**Calculated change in volume per atom and distance to the site's neighbours of point defects in crystals that contain germanium**

We ran rev-vdW-DF2 calculations in VASP for 11 point defects in crystals that contain germanium. The table shows the resulting change in volume per atom and distance to the site's neighbours.

\begin{tabular}{lrrrr}
\hline
crystal & crystal structure & defect & change in volume (\%) & mean distance to neighbours (Å) \\
\hline
GeSb2S4 & R3m & 25\% Cl, −0.8\% biaxial strain in the (0001) plane & 3.543 & 2.718 \\
Ge4Se3S & Pm & 8.33\% Bi & 1.484 & 2.826 \\
GeSnS2 & Pmn2\_1 & Se-doped, cell of 32 atoms & 0.745 & 2.773 \\
Ge2BiAsTe5 & P3m1 & 5\% Br & -0.282 & 3.115 \\
Ge & R-3m & 12.5\% Ga, +1.6\% biaxial strain in the (111) plane & -0.471 & 2.490 \\
Ge2As2Te5 & P-3m1 & 5\% Bi & -0.540 & 2.958 \\
Ge2Sb2Te5 & P-3m1 & 25\% Ga & -1.144 & 3.014 \\
La2GeI2 & R-3m & 25\% Te & -1.193 & 3.134 \\
Ge2Sn2Se3S & Pm & 8.33\% As & -1.333 & 2.687 \\
Ge2SnTe2Se & P3m1 & P-doped, cell of 24 atoms & -2.009 & 2.755 \\
ScGe2SbTe5 & P3m1 & 20\% P & -8.892 & 2.714 \\
\hline
\end{tabular}

Of all crystals here, La2GeI2 with 25% Te has the largest distance to the site's neighbours (3.134 Å) and Ge with 12.5% Ga the smallest distance to the site's neighbours (2.490 Å). Knowing the distance to the site's neighbours of a crystal here does not tell much about its change in volume per atom.